Calculated data: refractive index at 589 nm, band gap and refractive index at 193 nm of 6 crystals of space group P4/mmm. Method: mTASK. Program: VASP. Structures were relaxed with r2SCAN before these calculations. Unlike the other columns, the mean atomic mass is derived from the formula.

| crystal | mean atomic mass (u) | refractive index at 589 nm | band gap (eV) | refractive index at 193 nm |
|---|---|---|---|---|
| CaMg2BiN | 62 | 3.1 | 0.87 | 1.565 |
| CaMg2SbN | 45 | 3.0 | 1.25 | 1.638 |
| CaMg2AsN | 36 | 2.9 | 1.44 | 1.968 |
| CaMg2PN | 27 | 2.7 | 1.72 | 2.122 |
| SrCaZr2O6 | 41 | 1.9 | 4.90 | 2.451 |
| SrCaRu2O6 | 43 | 0.8 | 0.00 | 1.729 |

A higher refractive index at 193 nm mostly goes with a lower refractive index at 589 nm in this table. CaMg2PN goes against this: its refractive index at 193 nm is higher than that of SrCaRu2O6 (2.122 against 1.729), yet its refractive index at 589 nm is higher (2.7 against 0.8). For CaMg2PN 2.7, CaMg2AsN 2.9, CaMg2SbN 3.0, CaMg2BiN 3.1, only one element differs, going down its group. Each step raises the refractive index at 589 nm. The refractive index at 589 nm of CaMg2BiN is 3.1, the highest here. The refractive index at 589 nm of SrCaRu2O6 is 0.8, the lowest here.